This table covers 6 crystals of space group C2/m that contain tin. Listed are isotopically pure lattice thermal conductivity at 300 K, minimum optical phonon frequency, minimum direct gap and mean nearest-neighbour distance, calculated at the r2SCAN level with the unnamed code.

```
crystal  lattice thermal conductivity at 300 K, single isotopes (W/(m K))  min. optical phonon at Γ (cm⁻¹)  minimum direct gap (eV)  mean nearest-neighbour distance (Å)
Si3SnO8                                                              18.9                            181.6                     4.32                                 1.80
SiSn3O8                                                              22.0                            123.6                     2.15                                 1.90
GeSn3O8                                                              27.7                            124.6                     1.76                                 1.96
HfSn3O8                                                              28.1                             97.3                     2.71                                 2.06
Si4Sn                                                                42.4                             69.3                     0.63                                 2.39
SiGeSn                                                               30.0                             60.8                     0.54                                 2.47
```

In most pairs of crystals, the one with the higher minimum optical phonon frequency has the smaller mean nearest-neighbour distance. Compare GeSn3O8 and SiSn3O8: GeSn3O8 has the higher minimum optical phonon frequency (124.6 cm⁻¹, 123.6 cm⁻¹), yet its mean nearest-neighbour distance of 1.96 Å is larger than that of SiSn3O8, 1.90 Å.